## Maximum zone-centre phonon frequency without LO shift and density of crystals that contain tellurium

The table lists the maximum zone-centre phonon frequency without LO shift and density of 8 crystals that contain tellurium, calculated with MACE-MPA-0 in MACE.

| crystal | max. phonon at Γ, no LO shift (cm⁻¹) | density (g/cm³) |
|---|---|---|
| La2HfTe2N2 (P-6m2) | 479 | 7.542 |
| CaTe4S (Cmcm) | 283 | 4.336 |
| MgZn2Te3 (P6_3mc) | 259 | 4.723 |
| Ge2Bi2Te5 (Cm) | 156 | 6.569 |
| CdAu2GeTe4 (Amm2) | 152 | 6.785 |
| Tl2TeI6 (Fm-3m) | 152 | 5.351 |
| CdTe (wurtzite) | 131 | 5.407 |
| Ba4Te3Se (Pm-3m) | 101 | 4.918 |

The table shows no clear relation between the maximum zone-centre phonon frequency without LO shift and the density. Among these crystals, the density is highest for La2HfTe2N2 (7.542 g/cm³) and lowest for CaTe4S (4.336 g/cm³).